Calculated formation energy and volume per atom of crystals that contain titanium

For 16 crystals that contain titanium, the formation energy and volume per atom were calculated with vdW-DF3-opt2, using Quantum ESPRESSO, and the results are collected in the following table.

| crystal | structure | formation energy (eV/atom) | volume per atom (Å³) |
|---|---|---|---|
| Ti2In | P6_3/mmc | -0.1273 | 18.12 |
| ZrTi3Ge2 | I4mm | -0.6818 | 16.91 |
| HfTi3Ge2 | I4mm | -0.6498 | 16.72 |
| Ti2Al | P6_3/mmc | -0.3158 | 16.25 |
| Ti3NbGe2 | I4mm | -0.5871 | 16.05 |
| Ti3TaGe2 | I4mm | -0.5446 | 15.98 |
| Ti3Al2W | P4/mmm | -0.3118 | 15.96 |
| Ti3Mo2 | R-3m | -0.1214 | 15.90 |
| Ti6TaCu4Mo | I4/mmm | -0.0597 | 14.87 |
| TiNb2GeC4 | P3m1 | 0.0948 | 13.36 |
| TiNb2SiC4 | P3m1 | -0.0423 | 12.90 |
| TiTaNb2C4 | P3m1 | -0.2321 | 12.62 |
| TiNb2WC4 | P3m1 | -0.1051 | 12.57 |
| Ti3C2 | P-3m1 | -0.8316 | 11.90 |
| TiSiC2 | Pmc2_1 | -0.1840 | 11.39 |
| TiB2 | I4_1/amd | -1.0828 | 8.44 |

At one end of the range lies TiNb2GeC4, whose formation energy of 0.0948 eV/atom is the highest in the table. At the other end lies TiB2, with -1.0828 eV/atom. If the crystals are sorted by formation energy, the values of volume per atom show no recognisable trend.